Calculated values of maximum atomic spin moment and maximum gap near the Fermi level across lead-doped crystals

Using LDA as implemented in CP2K 2026.2, we computed the maximum atomic spin moment and maximum gap near the Fermi level of 8 lead-doped crystals. The table below summarizes these values. Before these calculations, the structures had been relaxed with r2SCAN.

| crystal | crystal structure | defect | max. spin moment of an atom (μB) | max. gap near the Fermi level (eV) |
|---|---|---|---|---|
| ScAlGaInO6 | R3 | Pb-doped, cell of 40 atoms | 0.404 | 1.3 |
| AlGaB4N6 | Cm | Pb-doped, cell of 72 atoms | 0.409 | 2.0 |
| Ga2TeS2 | I4_1md | Pb-doped, cell of 30 atoms | 0.413 | 1.0 |
| Al4As3P | P-43m | Pb-doped, cell of 32 atoms | 0.192 | 0.8 |
| MnBi2Se4 | C2/m | Pb-doped, cell of 28 atoms | 4.571 | 0.4 |
| Zn2AlCuS4 | I-42m | Pb-doped, cell of 40 atoms | 0.158 | 1.0 |
| Al2B3N5 | R3m | Pb-doped, cell of 40 atoms | 0.381 | 1.3 |
| Ga2S3 | Cc | Pb-doped, cell of 30 atoms | 0.311 | 0.9 |

The maximum atomic spin moment ranges from 0.158 μB for Pb-doped Zn2AlCuS4 up to 4.571 μB for Pb-doped MnBi2Se4. Within this table, the maximum atomic spin moment and the maximum gap near the Fermi level show no clear relation to each other. The mean maximum atomic spin moment is 0.309 μB among the 5 crystals that contain aluminium and 1.765 μB among the rest.